For 11 crystals of space group P6_3mc we calculated the maximum atomic spin moment and formation energy with PBE+U in VASP, and the results are gathered in the table below. The mean atomic mass in the table was not calculated but simply worked out from each formula.

```
crystal	max. spin moment of an atom (μB)	formation energy (eV/atom)	mean atomic mass (u)
CsKCrF6	2.00	-2.980	37.55
KNaCrF6	2.00	-2.900	25.34
Sr3FeRe2O9	3.75	-2.492	55.67
MgV3HgO8	1.04	-2.225	38.90
Li2Cr3TeO8	2.91	-2.177	30.39
MnZnCr3O8	4.43	-1.989	31.10
RbCrSe2O6	2.94	-1.732	39.14
Na3Li3MnO4	4.47	-1.701	18.97
MnBi4O8	4.49	-1.525	78.37
Mn3NiAg2O8	3.38	-1.305	40.52
Eu2FeSb2	6.74	-0.515	120.66
```

The maximum atomic spin moment ranges from 1.04 μB for MgV3HgO8 up to 6.74 μB for Eu2FeSb2. The maximum atomic spin moment and the formation energy broadly move together here, with a larger maximum atomic spin moment typically paired with a higher formation energy. One exception to this is Sr3FeRe2O9, which has a larger maximum atomic spin moment than Li2Cr3TeO8 (3.75 μB against 2.91 μB), yet its formation energy of −2.492 eV/atom is lower than the −2.177 eV/atom of Li2Cr3TeO8.